Below, the table shows the minimum direct gaps of 14 crystals that contain oxygen, as we calculate them with SCAN in GPAW. The calculations use crystal structures that we relax beforehand with PBE. The formula of each crystal fixes its mean atomic mass, so this column is not a result of the calculations.

```
crystal	minimum direct gap (eV)	mean atomic mass (u)
MgO (rock salt)	5.373	20.15
LaIn3B4O12 (R32)	4.008	35.93
GeO2 (P3_121)	3.833	34.88
CdSO4 (Pmn2_1)	3.811	34.74
MgGeO3 (R32)	3.336	28.99
GeO2 (Fd-3m)	3.140	34.88
LuTaO4 (Cmmm)	3.074	69.99
Ba2TaBiO6 (Fm-3m)	3.002	76.06
ZrHf2TiO8 (P-4m2)	2.736	52.01
Sr2TaAlO6 (P4/mmm)	2.020	47.92
SnO2 (Fd-3m)	2.004	50.24
ZrHf2GeO8 (P-4m2)	1.324	54.07
GeSnO4 (Cmmm)	1.150	42.56
AuSn2PO6 (Pmm2)	0.665	56.14
```

The minimum direct gap ranges from 0.665 eV for AuSn2PO6 up to 5.373 eV for MgO. The mean atomic mass and the minimum direct gap mostly move in opposite directions: a higher mean atomic mass usually comes with a smaller minimum direct gap. LuTaO4 does not follow this trend. Its mean atomic mass is higher than that of GeSnO4 (69.99 u against 42.56 u), but its minimum direct gap is larger (3.074 eV against 1.150 eV).